### Calculated change in volume per atom, distance to the site's neighbours and maximum gap near the Fermi level of point defects in crystals that contain selenium

Here we look at 9 point defects in crystals that contain selenium. For each one, the table gives the change in volume per atom, distance to the site's neighbours and maximum gap near the Fermi level, calculated with PBEsol using VASP 6.6.1.

```json
[
  {"crystal": "Pb2TeSe", "crystal structure": "R-3m", "defect": "Li-doped, cell of 28 atoms", "change in volume (%)": -2.217, "mean distance to neighbours (Å)": 3.02, "max. gap near the Fermi level (eV)": 0.635},
  {"crystal": "Zn4Se3S", "crystal structure": "Cm", "defect": "16.7% As", "change in volume (%)": -0.316, "mean distance to neighbours (Å)": 2.40, "max. gap near the Fermi level (eV)": 1.040},
  {"crystal": "MgCd3Se2S2", "crystal structure": "Cmm2", "defect": "Al-doped, cell of 32 atoms", "change in volume (%)": 0.248, "mean distance to neighbours (Å)": 2.37, "max. gap near the Fermi level (eV)": 1.091},
  {"crystal": "ZnSe", "crystal structure": "Imm2", "defect": "Cl-doped, −0.75% biaxial strain in the (110) plane, cell of 32 atoms", "change in volume (%)": 1.084, "mean distance to neighbours (Å)": 2.56, "max. gap near the Fermi level (eV)": 1.123},
  {"crystal": "Zn6Te5Se", "crystal structure": "P31m", "defect": "5.56% In", "change in volume (%)": 2.314, "mean distance to neighbours (Å)": 2.81, "max. gap near the Fermi level (eV)": 0.928},
  {"crystal": "Mg3ZnSe4", "crystal structure": "Cmmm", "defect": "Sb-doped, cell of 32 atoms", "change in volume (%)": 2.398, "mean distance to neighbours (Å)": 2.80, "max. gap near the Fermi level (eV)": 0.329},
  {"crystal": "Cd6SeS5", "crystal structure": "Cm", "defect": "Te-doped, cell of 24 atoms", "change in volume (%)": 2.764, "mean distance to neighbours (Å)": 2.75, "max. gap near the Fermi level (eV)": 0.813},
  {"crystal": "LaCuSeO", "crystal structure": "P4/nmm", "defect": "25% Sr", "change in volume (%)": 2.936, "mean distance to neighbours (Å)": 2.44, "max. gap near the Fermi level (eV)": 1.661},
  {"crystal": "Zn4SeS3", "crystal structure": "Pm", "defect": "25% In", "change in volume (%)": 9.823, "mean distance to neighbours (Å)": 2.63, "max. gap near the Fermi level (eV)": 0.553}
]
```

The maximum gap near the Fermi level runs from 0.329 eV for Sb-doped Mg3ZnSe4 up to 1.661 eV for LaCuSeO with 25% Sr. Crystals with a larger maximum gap near the Fermi level mostly have a smaller distance to the site's neighbours.

Here is one case that does not fit: the maximum gap near the Fermi level is 0.928 eV for Zn6Te5Se with 5.56% In and 0.553 eV for Zn4SeS3 with 25% In, while the distance to the site's neighbours is 2.81 Å for Zn6Te5Se with 5.56% In and 2.63 Å for Zn4SeS3 with 25% In, so Zn6Te5Se with 5.56% In has the larger distance to the site's neighbours of the two. We find the same kind of exception for Li-doped Pb2TeSe and Sb-doped Mg3ZnSe4. With 0.635 eV, Li-doped Pb2TeSe has the larger maximum gap near the Fermi level, while Sb-doped Mg3ZnSe4 has 0.329 eV. The distance to the site's neighbours of Li-doped Pb2TeSe, however, is larger: 3.02 Å against 2.80 Å for Sb-doped Mg3ZnSe4.